### Table of outward shift of the neighbours and maximum shift of a host atom for point defects in crystals that contain arsenic

The outward shift of the neighbours and maximum shift of a host atom given here for 10 point defects in crystals that contain arsenic are results of MACE-MPA-0 calculations run in MACE 0.3.16.

```
crystal      crystal structure                                                defect  mean outward shift of neighbours (Å)  max. shift of a host atom (Å)
GaAlAs2                    R3m  As vacancy (next to 3 Al and 1 Ga), cell of 63 atoms                                −0.414                           0.54
Al3In4As2P5                R3m  As vacancy (next to 3 Al and 1 In), cell of 41 atoms                                −0.410                           0.74
AlInAsP                   Pmm2                           P vacancy, cell of 31 atoms                                −0.314                           0.62
Al5Ga3As8                   Cm            Al vacancy (site 4 of 4), cell of 31 atoms                                −0.243                           0.26
AlGa4As5                   R3m            Ga vacancy (site 3 of 4), cell of 29 atoms                                −0.228                           0.23
Al2GaAsP2                 P3m1            Al vacancy (next to 4 P), cell of 23 atoms                                −0.093                           0.11
In3AsPN                   Imm2                           N vacancy, cell of 29 atoms                                −0.068                           0.24
Al4GaAs2P3                Imm2     As-on-P antisite (next to 4 Al), cell of 30 atoms                                 0.067                           0.08
CeRhAs                    Pnma                   As-on-Rh antisite, cell of 24 atoms                                 0.099                           0.26
GaInAs2                  P-4m2                   In-on-Ga antisite, cell of 32 atoms                                 0.134                           0.13
```

The outward shift of the neighbours ranges from −0.414 Å for the As vacancy in GaAlAs2 to 0.134 Å for the In-on-Ga antisite in GaInAs2. As a tendency, the maximum shift of a host atom and the outward shift of the neighbours move in opposite directions. The As-on-Rh antisite in CeRhAs and the Al vacancy in Al2GaAsP2 are one exception to this tendency: the As-on-Rh antisite in CeRhAs has the larger maximum shift of a host atom (0.26 Å against 0.11 Å), yet its outward shift of the neighbours is larger (0.099 Å against −0.093 Å). Crystals that contain aluminium, 7 in number, have a mean outward shift of the neighbours of −0.234 Å, while the rest average 0.055 Å.